**Change in volume per atom and distance to the site's neighbours in a set of point defects in crystals that contain oxygen**

The 11 point defects in crystals that contain oxygen in the table below are compared by their change in volume per atom and distance to the site's neighbours, which were computed with VASP at the PBE level.

```
crystal	crystal structure	defect	change in volume (%)	mean distance to neighbours (Å)
Ti3MnO8	P6_3mc	V-doped, cell of 24 atoms	-0.62	1.95
KNbO3	R3m	25% W	-3.63	1.96
Ta2O5	Cmmm	10% P	-0.17	2.05
BaSrZrHfO6	I-4	Nb-doped, cell of 40 atoms	-0.73	2.06
BaTiO3	Amm2	25% Ga	-1.55	2.06
HfO2	P4_2/nmc	6.25% N, +1% biaxial strain in the (001) plane	-0.39	2.09
ScAlGa2O6	R3	Hf-doped, cell of 40 atoms	2.06	2.10
NiO	I4/mmm	6.25% Fe, +2.4% biaxial strain in the (001) plane	0.54	2.12
HfTi2GeO8	P2/m	F-doped, cell of 24 atoms	1.65	2.14
Zn5CdO6	P3m1	20% In	6.32	2.18
NaFeO2	C2/m	Ca-doped, cell of 32 atoms	0.91	2.34
```

At 2.34 Å, the distance to the site's neighbours of Ca-doped NaFeO2 is the largest in the table, whereas V-doped Ti3MnO8 has the smallest distance to the site's neighbours, with 1.95 Å. The distance to the site's neighbours and the change in volume per atom appear to be linked, since a larger distance to the site's neighbours generally comes with a larger change in volume per atom in this set. When BaTiO3 with 25% Ga and V-doped Ti3MnO8 are compared, the tendency is reversed: BaTiO3 with 25% Ga has the larger distance to the site's neighbours, 2.06 Å against 1.95 Å, yet its change in volume per atom is smaller, -1.55 % against -0.62 %.